# Calculated values of mean nearest-neighbour distance and density for crystals that contain titanium

The table lists the mean nearest-neighbour distance and density of 18 crystals that contain titanium, calculated with PET-OMat-S in UPET. The mean atomic masses were derived from the formulas alone.

```
crystal      structure  mean atomic mass (u)  mean nearest-neighbour distance (Å)  density (g/cm³)
YHfTi2            Pmm2                    91                                 2.97              6.8
Zr4Ti4CuAg3       I4mm                    79                                 2.84              6.9
TiNb4Ru5        P4/mmm                    92                                 2.73              9.7
ZrTiSi2Ge2          P2                    57                                 2.63              5.7
Ti2NiSn           Ama2                    68                                 2.59              6.9
TiNi9Mo2           R3m                    64                                 2.51              9.0
TiCo6Si3Pb3       P3m1                    85                                 2.48              9.6
Ti2TaNbCo8         R3m                    70                                 2.48              9.4
Hf2TiC3          P-3m1                    73                                 2.26             10.4
TiTaNbN3         P-6m2                    61                                 2.18              9.6
TiTaNbN3          Imm2                    61                                 2.15              9.6
ZrTi2Pb3O9        Pmm2                    64                                 2.03              7.4
SrTiIn2O6          R32                    46                                 2.02              5.5
ZrHfTiMoO8          P2                    45                                 2.01              5.6
HfTiW2N4O4          Cm                    60                                 1.94              7.3
PbTiO3            I4/m                    61                                 1.93              6.6
Ti2FeNiO6           R3                    31                                 1.92              4.8
ZrTiO4        I4_1/amd                    34                                 1.87              4.5
```

- Across the table, the mean nearest-neighbour distance ranged from 1.87 Å for ZrTiO4 to 2.97 Å for YHfTi2.
- The mean nearest-neighbour distance mostly rose with the mean atomic mass across the table.
- An exception appeared between ZrTi2Pb3O9 and ZrTiSi2Ge2. The mean atomic mass was 64 u for ZrTi2Pb3O9 and 57 u for ZrTiSi2Ge2, but the mean nearest-neighbour distance was 2.03 Å and 2.63 Å, so the mean nearest-neighbour distance of ZrTi2Pb3O9 was smaller.
- A further departure was recorded for Hf2TiC3 relative to TiNi9Mo2. Its mean atomic mass was higher (73 u against 64 u), and its mean nearest-neighbour distance was nevertheless smaller (2.26 Å against 2.51 Å).